Poisson's ratio, shear modulus, formation energy and longitudinal speed of sound across crystals that contain gold

The table below lists the Poisson's ratio, shear modulus, formation energy and longitudinal speed of sound of 10 crystals that contain gold, all calculated with MACE-MPA-0 in MACE.

| crystal | structure | Poisson's ratio | shear modulus (GPa) | formation energy (eV/atom) | longitudinal speed of sound (km/s) |
|---|---|---|---|---|---|
| RbK2AuO | P4/mmm | 0.23 | 10.4 | −0.778 | 2.728 |
| CeAuBiSb | Pmm2 | 0.29 | 30.1 | −0.628 | 3.079 |
| LaCeAu2Bi2Sb2 | Pmm2 | 0.30 | 27.2 | −0.674 | 3.066 |
| LiAu2Pt | P2/m | 0.37 | 33.6 | −0.280 | 3.256 |
| Al4CuAu | Cccm | 0.37 | 30.7 | −0.189 | 4.909 |
| FeAu3 | C2/m | 0.39 | 30.4 | 0.136 | 3.272 |
| NiAuSn | I4/mmm | 0.40 | 19.9 | −0.115 | 3.193 |
| In8NiAu | C222 | 0.40 | 9.1 | −0.079 | 2.604 |
| In2Au2Sn | P-3m1 | 0.43 | 6.8 | −0.169 | 2.341 |
| GaAuBi2 | P4/mmm | 0.45 | 5.6 | 0.065 | 2.441 |

Crystals with a higher Poisson's ratio mostly have a higher formation energy as well, though not in every case. This does not hold for In2Au2Sn and FeAu3, though: the Poisson's ratio of In2Au2Sn is higher (0.43 compared with 0.39), yet its formation energy is lower than that of FeAu3 (−0.169 eV/atom compared with 0.136 eV/atom). FeAu3 has the highest formation energy in the table at 0.136 eV/atom, and RbK2AuO the lowest at −0.778 eV/atom.